This exercise uses 12 crystals that contain tellurium. Their effective electron mass and band gap come from calculations with LDA in GPAW with local orbitals. The atomic positions and cells had already been relaxed with r2SCAN+D3(BJ). Unlike the other values, the mean atomic mass follows directly from the formula.

```
crystal         structure  electron mass (mₑ)  band gap (eV)  mean atomic mass (u)
Ga4TeSe3             P3m1               0.088          0.411                    80
Ga4TeSe3             P2/m               0.104          0.523                    80
Bi6Te7Se2            C2/m               0.107          0.423                   154
Bi2Sb2TeSe2S3          Pm               0.149          0.306                   104
Ga3SbTe4Se2            Pm               0.356          0.352                   100
Bi4Sb4Te5SeS6          Pm               0.367          0.504                   112
TeBr2              rutile               0.382          0.541                    96
Sc4Bi2Te8Se            Cm               0.550          0.637                   113
WMoTe2S2               Cm               0.553          0.838                   100
TeH2O4         P2_12_12_1               0.581          1.593                    28
Sc3SbTe4Se2            Pm               0.662          0.520                    92
TeI4             I4_1/amd               1.178          1.315                   127
```

As a rule, the band gap is larger in the crystals whose effective electron mass is larger. The rule is not strict. Ga3SbTe4Se2 has a larger effective electron mass than Ga4TeSe3 (P2/m) (0.356 mₑ against 0.104 mₑ). Yet its band gap is smaller: 0.352 eV against 0.523 eV. Of all the crystals, TeI4 has the largest effective electron mass. It is 1.178 mₑ. At the other end stands Ga4TeSe3 (P3m1), with 0.088 mₑ.